### Crystals that contain vanadium and their density, degree of spin polarisation near the Fermi level and net spin moment per atom

Below are 10 crystals that contain vanadium. Their density, degree of spin polarisation near the Fermi level and net spin moment per atom were calculated with PBEsol. The program was the unnamed code. Note the difference between the columns. The mean atomic mass follows from the formula, not from the calculations.

```
crystal,density (g/cm³),mean atomic mass (u),degree of spin polarisation (%),net moment per atom (μB)
VPbB2O6 (R-3),5.6,38,100.0,0.1
V6AlSn (Pm-3),6.7,56,8.9,0.2
HfVN2F2 (Pm),6.7,49,99.9,0.2
Hf3VN4 (Pm-3m),12.2,80,26.3,0.2
Ba2VCoO6 (Pmm2),6.5,48,55.3,0.3
VSbO4 (I-4m2),5.3,39,67.0,0.3
VCu3 (P6_3/mmc),8.4,60,1.1,0.4
V2Mn2SiGe (P4mm),6.8,52,45.4,0.5
VFeGe (P-62m),7.9,60,32.4,0.5
Ba2VMnSb4 (I-4m2),6.3,108,15.7,0.5
```

The highest degree of spin polarisation near the Fermi level in the table belongs to VPbB2O6, at 100.0 %. The lowest belongs to VCu3, at 1.1 %. Compare the degree of spin polarisation near the Fermi level with the mean atomic mass. Where the degree of spin polarisation near the Fermi level is higher, the mean atomic mass tends to be lower.

Not every pair follows the trend. For Hf3VN4, the degree of spin polarisation near the Fermi level is 26.3 % and the mean atomic mass is 80 u. For V6AlSn, they are 8.9 % and 56 u. So Hf3VN4 has the higher degree of spin polarisation near the Fermi level but the higher mean atomic mass. Take the 3 crystals that contain oxygen. Their degrees of spin polarisation near the Fermi level average 74.1 %. The remaining crystals average 32.8 %.